## Results for films with (11-20) faces: surface energy and mean nearest-neighbour distance

Below are surface energy and mean nearest-neighbour distance of 17 films with (11-20) faces. All values come from PBEsol calculations run in the unnamed plane-wave code.

\begin{tabular}{lrrrr}
\hline
crystal & crystal structure & film & surface energy (J/m²) & mean nearest-neighbour distance (Å) \\
\hline
Mn3Cd2Te5(11-20) & R3m & 9.0 Å & 0.322 & 2.683 \\
GaInSb2(11-20) & P3m1 & 4.5 Å & 0.374 & 2.647 \\
NiBi(11-20) & NiAs type & 6.2 Å & 1.014 & 2.611 \\
CdPbSeS(11-20) & R3m & 10.4 Å & 0.288 & 2.599 \\
CaMgSi2Ge2(11-20) & R3m & 7.7 Å & 0.918 & 2.550 \\
In4AsP3(11-20) & P3m1 & 8.4 Å & 0.562 & 2.526 \\
InHgPSe(11-20) & R3m & 10.5 Å & 0.426 & 2.519 \\
AlGa2In2As5(11-20) & R3m & 8.3 Å & 0.590 & 2.475 \\
Al4CuPt(11-20) & R-3m & 6.2 Å & 1.498 & 2.464 \\
CoNiCu(11-20) & P3m1 & 4.9 Å & 2.499 & 2.364 \\
AlGa4P5(11-20) & R3m & 5.8 Å & 0.963 & 2.337 \\
In2AsN(11-20) & R3m & 5.8 Å & 0.552 & 2.243 \\
W2SiC(11-20) & P-6m2 & 5.9 Å & 2.850 & 2.166 \\
V3Al2WC2(11-20) & P3m1 & 7.3 Å & 3.108 & 2.135 \\
Li5NCl2(11-20) & R-3m & 3.6 Å & 0.389 & 2.043 \\
RbSbF6(11-20) & R-3 & 15.5 Å & 0.075 & 2.034 \\
ZnCdO2(11-20) & P3m1 & 5.1 Å & 0.822 & 1.950 \\
\hline
\end{tabular}

The mean nearest-neighbour distance spans 1.950 Å (ZnCdO2(11-20)) to 2.683 Å (Mn3Cd2Te5(11-20)). The surface energy and the mean nearest-neighbour distance show no clear relation in this table.